# Point defects in crystals that contain fluorine: maximum gap near the Fermi level and maximum atomic spin moment

Calculations with PBE in CP2K provided the maximum gap near the Fermi level and maximum atomic spin moment of 12 point defects in crystals that contain fluorine, which are summarized in the table below. The crystal structures used here had been relaxed beforehand with PBEsol.

```json
[
  {"crystal": "Nb2Ag2N3F3", "crystal structure": "C2", "defect": "25% Co", "max. gap near the Fermi level (eV)": 0.418, "max. spin moment of an atom (μB)": 1.98},
  {"crystal": "VF2", "crystal structure": "rutile", "defect": "H interstitial, +0.5% biaxial strain in the (001) plane, cell of 25 atoms", "max. gap near the Fermi level (eV)": 0.601, "max. spin moment of an atom (μB)": 3.07},
  {"crystal": "Mn3NiF8", "crystal structure": "P2/m", "defect": "Ni-on-Mn antisite (site 2 of 2), cell of 24 atoms", "max. gap near the Fermi level (eV)": 0.974, "max. spin moment of an atom (μB)": 4.86},
  {"crystal": "Cs2PtF6", "crystal structure": "Fm-3m", "defect": "16.7% O", "max. gap near the Fermi level (eV)": 1.442, "max. spin moment of an atom (μB)": 0.66},
  {"crystal": "Rb4TiPtF12", "crystal structure": "P-3m1", "defect": "F vacancy (5-fold site), cell of 35 atoms", "max. gap near the Fermi level (eV)": 1.103, "max. spin moment of an atom (μB)": 0.71},
  {"crystal": "Pb2BrClF2", "crystal structure": "P4mm", "defect": "Pb-on-Br antisite, cell of 24 atoms", "max. gap near the Fermi level (eV)": 1.681, "max. spin moment of an atom (μB)": 0.58},
  {"crystal": "SnF2", "crystal structure": "P4_12_12", "defect": "25% In", "max. gap near the Fermi level (eV)": 1.558, "max. spin moment of an atom (μB)": 0.84},
  {"crystal": "K2TiF6", "crystal structure": "P-3m1", "defect": "F interstitial, cell of 28 atoms", "max. gap near the Fermi level (eV)": 3.662, "max. spin moment of an atom (μB)": 0.38},
  {"crystal": "Fe2TeSO8F2", "crystal structure": "C2", "defect": "O interstitial, cell of 29 atoms", "max. gap near the Fermi level (eV)": 0.805, "max. spin moment of an atom (μB)": 4.12},
  {"crystal": "GaF3", "crystal structure": "R-3c", "defect": "16.7% S", "max. gap near the Fermi level (eV)": 0.942, "max. spin moment of an atom (μB)": 0.95},
  {"crystal": "RbYF4", "crystal structure": "R-3m", "defect": "Zr-doped, cell of 24 atoms", "max. gap near the Fermi level (eV)": 6.389, "max. spin moment of an atom (μB)": 1.07},
  {"crystal": "CrF2", "crystal structure": "P2_1/c", "defect": "6.25% O, −1.2% biaxial strain in the (100) plane", "max. gap near the Fermi level (eV)": 0.269, "max. spin moment of an atom (μB)": 4.04}
]
```

At the upper end of the maximum atomic spin moment column stands the Ni-on-Mn antisite in Mn3NiF8 with 4.86 μB. At the lower end stands the F interstitial in K2TiF6 with 0.38 μB. There is a general tendency for the maximum atomic spin moment to be smaller in crystals whose maximum gap near the Fermi level is larger. Against this trend, the Ni-on-Mn antisite in Mn3NiF8 has a larger maximum gap near the Fermi level than Nb2Ag2N3F3 with 25% Co (0.974 eV versus 0.418 eV), and still the maximum atomic spin moment of the Ni-on-Mn antisite in Mn3NiF8 is larger: 4.86 μB against 1.98 μB. The same kind of deviation is seen between Zr-doped RbYF4 and Cs2PtF6 with 16.7% O. The maximum gap near the Fermi level of Zr-doped RbYF4 is larger than that of Cs2PtF6 with 16.7% O (6.389 eV and 1.442 eV), and yet the maximum atomic spin moment of Zr-doped RbYF4 is larger, at 1.07 μB against 0.66 μB.